Density of states near the Fermi level and lattice parameter a across crystals of space group I4/mmm that contain silicon

Here we have 17 crystals of space group I4/mmm that contain silicon. For each one, the density of states near the Fermi level and lattice parameter a were calculated with LAK in VASP 6.6.1.

```
crystal   DOS within 0.2 eV of the Fermi level (states/eV per atom)  a (Å)
ZrFe2Si2                                                        0.5   3.88
TiSi2                                                           0.6   3.17
LuRu2Si2                                                        0.5   4.17
WSi2                                                            0.1   3.22
YRu2Si2                                                         0.5   4.20
LaRu2Si2                                                        0.4   4.27
Pt2Si                                                           0.2   3.98
MoSi2                                                           0.1   3.22
SrAg2Si2                                                        0.3   4.45
SrAu2Si2                                                        0.3   4.49
YPd2Si2                                                         0.5   4.16
YNi2Si2                                                         0.6   3.98
CaPd2Si2                                                        0.5   4.24
LaPd2Si2                                                        0.5   4.34
TaSi2                                                           0.2   3.29
LuFe2Si2                                                        0.8   3.94
VSi2                                                            0.4   3.13
```

For these crystals, the density of states near the Fermi level and the lattice parameter a show no clear link. Now split the table. 3 crystals contain palladium. Their mean lattice parameter a is 4.25 Å. The others average 3.81 Å. SrAu2Si2 has the largest lattice parameter a here, 4.49 Å. VSi2 has the smallest, 3.13 Å.